# The volume per atom and net spin moment per atom of crystals of three elements from calculation

Calculations with VASP 6.6.1 at the PBE level supply the volume per atom and net spin moment per atom of the 9 crystals of three elements assembled in the table.

```
crystal,volume per atom (Å³),net moment per atom (μB)
GdCuAs2 (P4/nmm),19.29,1.732
FeCoSi (Pnma),10.98,0.792
Zr4NiP (P4/mcc),18.57,0.000
ZrMnAl (Amm2),16.33,0.289
FeNi3Pt4 (P4mm),13.59,0.810
Ga4Ni5Ge (Cmcm),13.21,0.000
Co3Ni4Cu (P4mm),11.01,0.920
Mn2W3C (R32),12.94,0.165
Sr2CdNi2 (C2/c),23.90,0.000
```

The net spin moments per atom do not follow the volumes per atom in any recognisable way across these crystals. At one end of the range of volumes per atom stands Sr2CdNi2 with 23.90 Å³, at the other FeCoSi with 10.98 Å³.